For 17 silicon vacancies, the table lists outward shift of the neighbours, defect formation energy and maximum shift of a host atom as calculated at the PBEsol level in GPAW 26.7.0.

```
crystal       crystal structure                                                                                          defect  mean outward shift of neighbours (Å)  defect formation energy (eV)  max. shift of a host atom (Å)
ZrSiC2                      R3m                                                                    Si vacancy, cell of 27 atoms                                 0.466                           6.9                          0.561
Si2Ge                      P3m1                                                      Si vacancy (site 6 of 8), cell of 47 atoms                                 0.185                           2.6                          0.857
Si15C                      Amm2                                                     Si vacancy (site 5 of 11), cell of 31 atoms                                 0.138                           2.7                          0.480
Si3Ge3N8                   P31c                                                                    Si vacancy, cell of 27 atoms                                 0.109                          11.9                          0.307
Nb2Mo2Si5Ge3               Amm2                                Si vacancy (next to 1 Ge, 3 Mo, 2 Nb and 4 Si), cell of 35 atoms                                 0.014                           3.4                          0.107
ZrCuSiP                  P4/nmm                                                                    Si vacancy, cell of 31 atoms                                 0.004                           2.1                          0.049
Si7Ge5                       Cm                                                      Si vacancy (site 4 of 7), cell of 23 atoms                                -0.148                           2.8                          0.311
SiGe2                      P3m1            Si vacancy (site 2 of 2), +4.5% biaxial strain in the (0001) plane, cell of 23 atoms                                -0.158                           2.4                          0.641
SiGe                      P-3m1  Si vacancy (next to 3 Ge and 1 Si), −1.2% biaxial strain in the (0001) plane, cell of 31 atoms                                -0.287                           2.1                          0.307
Si5Ge                     I-4m2                                                      Si vacancy (site 3 of 3), cell of 29 atoms                                -0.320                           3.2                          0.444
Li2Si                      R-3m                                                                    Si vacancy, cell of 23 atoms                                -0.336                           1.1                          0.589
SiGe3                     P-4m2                                                                    Si vacancy, cell of 31 atoms                                -0.348                           2.7                          0.373
Si3Ge                     P-4m2                                                     Si vacancy (next to 4 Si), cell of 63 atoms                                -0.370                           3.5                          0.392
Si                         C2/m                                                      Si vacancy (site 3 of 4), cell of 31 atoms                                -0.381                           2.6                          0.612
SiGeSn2                   P-4m2                                                                    Si vacancy, cell of 31 atoms                                -0.503                           0.9                          0.511
Si3Ge2                      R3m                                                      Si vacancy (site 3 of 6), cell of 29 atoms                                -0.539                           3.3                          1.685
Si9Ge                       R3m                                                      Si vacancy (site 8 of 9), cell of 29 atoms                                -0.571                           2.7                          2.014
```

Sorting by outward shift of the neighbours does not bring the defect formation energy into any clear order. Of all entries, the Si vacancy in Si3Ge3N8 shows the highest defect formation energy (11.9 eV) and the Si vacancy in SiGeSn2 the lowest (0.9 eV).